### Density of states near the Fermi level and lattice parameter a of crystals of the CdI2 type: calculated values

The following table gives calculated values of the density of states near the Fermi level and lattice parameter a for 13 crystals of the CdI2 type. All calculations were carried out with r2SCAN in VASP.

| crystal | DOS within 0.2 eV of the Fermi level (states/eV per atom) | a (Å) |
|---|---|---|
| MnNi2 | 1.7 | 2.44 |
| NiRu2 | 1.4 | 2.64 |
| ZnAl2 | 0.3 | 2.79 |
| V2N | 0.6 | 2.86 |
| AgAu2 | 0.3 | 2.89 |
| Ga2Cu | 0.2 | 2.94 |
| Al2In | 0.4 | 3.01 |
| Ta2N | 0.4 | 3.08 |
| Nb2N | 0.4 | 3.12 |
| Sc2C | 0.8 | 3.33 |
| NaGe2 | 0.4 | 4.01 |
| PdTe2 | 0.5 | 4.07 |
| TaMo2 | 0.5 | 4.50 |

Of all the crystals listed, TaMo2 had the largest lattice parameter a and MnNi2 the smallest. The density of states near the Fermi level and the lattice parameter a did not show any clear connection here.